### Electron affinity and minimum direct gap across films with (110) faces

For 18 films with (110) faces, PBEsol calculations in the unnamed code yield the electron affinity and minimum direct gap shown in the table.

```
crystal         crystal structure                    film  electron affinity (eV)  minimum direct gap (eV)
CdSiBi2(110)                I-42d                   4.6 Å                     4.2                      0.4
InAs(110)             zinc blende                  10.8 Å                     4.2                      0.6
Pb2SeS(110)                  P2/m                  11.0 Å                     4.2                      0.7
InAgS2(110)                Pna2_1                  10.6 Å                     5.0                      0.8
Sc4InN5(110)                 C2/m                  12.1 Å                     3.0                      0.9
AlGaInP3(110)              C222_1                  15.9 Å                     4.4                      1.0
SnSeS(110)                   Imma                   5.3 Å                     4.7                      1.1
AlP(110)              zinc blende                  13.6 Å                     4.8                      1.3
GaAlSb2(110)                I-42d                   4.3 Å                     3.8                      1.3
MgHgTe2(110)                I-42d                  11.4 Å                     4.0                      1.4
GaP(110)                        –  10 Å, P at the surface                     4.5                      1.6
CuBSe2(110)                 I-42d                   3.7 Å                     3.8                      2.0
Cs2PtH3F3(110)               Fmm2                  12.4 Å                     3.0                      2.5
LiH(110)                rock salt                  12.6 Å                     1.5                      2.7
ZrO2(110)                  P2_1/c                   3.6 Å                     2.7                      3.8
ThSiO4(110)              I4_1/amd                   5.0 Å                     3.0                      3.9
HfO2(110)                  Pca2_1                  10.9 Å                     1.8                      4.0
CsCl(110)               CsCl type                  14.4 Å                     1.0                      4.5
```

InAgS2(110) has the largest electron affinity in the table, at 5.0 eV, and CsCl(110) the smallest, at 1.0 eV. Crystals with a larger minimum direct gap mostly have a smaller electron affinity. One exception is GaP(110) compared with Sc4InN5(110). Its minimum direct gap is larger (1.6 eV against 0.9 eV), while its electron affinity is larger (4.5 eV against 3.0 eV).